Here we summarize RPBE calculations in VASP of the density, volume per atom and formation energy for 9 crystals of the CsCl type. The column with the mean atomic mass needs no calculation, since it follows from the formula.

| crystal | density (g/cm³) | mean atomic mass (u) | volume per atom (Å³) | formation energy (eV/atom) |
|---|---|---|---|---|
| GaIr | 14.93 | 131.0 | 14.57 | -0.36 |
| AlIr | 13.07 | 109.6 | 13.92 | -0.94 |
| GaRu | 9.99 | 85.4 | 14.19 | -0.26 |
| CaCd | 4.20 | 76.2 | 30.18 | -0.35 |
| AlPd | 7.46 | 66.7 | 14.86 | -0.85 |
| AlRh | 7.84 | 64.9 | 13.76 | -1.07 |
| GaCo | 8.68 | 64.3 | 12.30 | -0.23 |
| GaNi | 8.32 | 64.2 | 12.81 | -0.34 |
| FeSi | 6.52 | 42.0 | 10.68 | -0.43 |

The volume per atom is largest for CaCd, with 30.18 Å³, and smallest for FeSi, with 10.68 Å³. There is a tendency for the volume per atom and the mean atomic mass to rise together, so a larger volume per atom usually comes with a higher mean atomic mass. Compare AlPd and AlIr. The volume per atom is larger for AlPd (14.86 Å³ against 13.92 Å³), but the mean atomic mass of AlPd is lower (66.7 u against 109.6 u), contrary to the trend. CaCd and GaIr also go against the tendency. The volume per atom of CaCd is larger (30.18 Å³ against 14.57 Å³), but its mean atomic mass (76.2 u) is lower than that of GaIr (131.0 u). The volume per atom of AlIr (13.92 Å³) is close to that of AlRh (13.76 Å³), yet their mean atomic mass differs clearly, at 109.6 u and 64.9 u.